### Point defects in crystals that contain silicon: outward shift of the neighbours and defect formation energy

Calculations with PET-MAD-S 1.6 in UPET gave the outward shift of the neighbours and defect formation energy of 14 point defects in crystals that contain silicon. The table below shows the results.

\begin{tabular}{lrrrr}
\hline
crystal & crystal structure & defect & mean outward shift of neighbours (Å) & defect formation energy (eV) \\
\hline
SiC & Imm2 & Si-on-C antisite (site 1 of 3), cell of 30 atoms & 0.3 & 3.7 \\
Si3Ge3N8 & R-3m & Ge-on-Si antisite (4-fold site), cell of 28 atoms & 0.1 & 2.2 \\
Si3Ge2C & I-4m2 & Ge-on-Si antisite (next to 2 C), cell of 30 atoms & 0.1 & 0.3 \\
Pt2Si3 & P6\_3/mmc & Pt-on-Si antisite (4-fold site), cell of 30 atoms & 0.4 & -0.6 \\
SiGeSnN4 & Pm & Ge-on-Si antisite (site 1 of 2), cell of 28 atoms & 0.1 & 2.5 \\
V3Si & Pm-3n & Si vacancy, cell of 31 atoms & 0.0 & 4.8 \\
Co3IrSi3Ge & R3 & Ir vacancy, cell of 31 atoms & -0.1 & 1.4 \\
NbSiC2 & P6\_3mc & C vacancy (4-fold site), cell of 31 atoms & -0.2 & 0.6 \\
Si2Ge3Sn & I-4m2 & Sn-on-Si antisite, +1\% biaxial strain in the (001) plane, cell of 54 atoms & 0.2 & 0.1 \\
WSi2 & P6\_222 & W vacancy, cell of 26 atoms & 0.0 & 2.1 \\
SiSn & Cm & Sn vacancy (site 4 of 4), cell of 31 atoms & -0.6 & 1.4 \\
Si2Sn & Imm2 & Si vacancy (next to 1 Si and 3 Sn), cell of 29 atoms & -0.3 & 2.3 \\
Sr5Si3 & I4/mcm & Si vacancy (8-fold site), cell of 31 atoms & 0.1 & 1.7 \\
ZrTa3Si2 & Pmc2\_1 & Zr-on-Ta antisite (next to 4 Si, 7 Ta and 4 Zr), cell of 24 atoms & 0.0 & -0.2 \\
\hline
\end{tabular}

The defect formation energy ranges from −0.6 eV for the Pt-on-Si antisite in Pt2Si3 to 4.8 eV for the Si vacancy in V3Si. No clear link between the outward shift of the neighbours and the defect formation energy appears in these data. The defects are neutral. Their energies are for atoms exchanged with the pure elements.